The following table holds 6 crystals that contain nickel together with their degree of spin polarisation near the Fermi level and Fermi velocity, all calculated by me with vdW-DF2 in SIESTA. All structures were first relaxed with PBE, and I used them as they were.

```
crystal               degree of spin polarisation (%)  mean Fermi velocity (×10⁵ m/s)
Mn2NiAu (P4/mmm)                                54.32                             4.2
FeNi (P4/mmm)                                   51.13                             4.9
Mn2NiAg (P4/mmm)                                59.52                             3.5
NiPd (P-3m1)                                    76.42                             1.9
VNiSi (half-Heusler)                            91.47                             1.2
Mn2CdNi (P4/mmm)                                52.38                             3.5
```

Crystals with a higher Fermi velocity mostly have a lower degree of spin polarisation near the Fermi level. The tendency does not hold for Mn2NiAu and Mn2CdNi: although the Fermi velocity of Mn2NiAu (4.2 ×10⁵ m/s) is higher than that of Mn2CdNi (3.5 ×10⁵ m/s), the degree of spin polarisation near the Fermi level of Mn2NiAu (54.32 %) is higher than that of Mn2CdNi (52.38 %). Of the crystals in the table, 3 contain manganese. Their mean degree of spin polarisation near the Fermi level is 55.41 %, against 73.01 % for the remaining ones.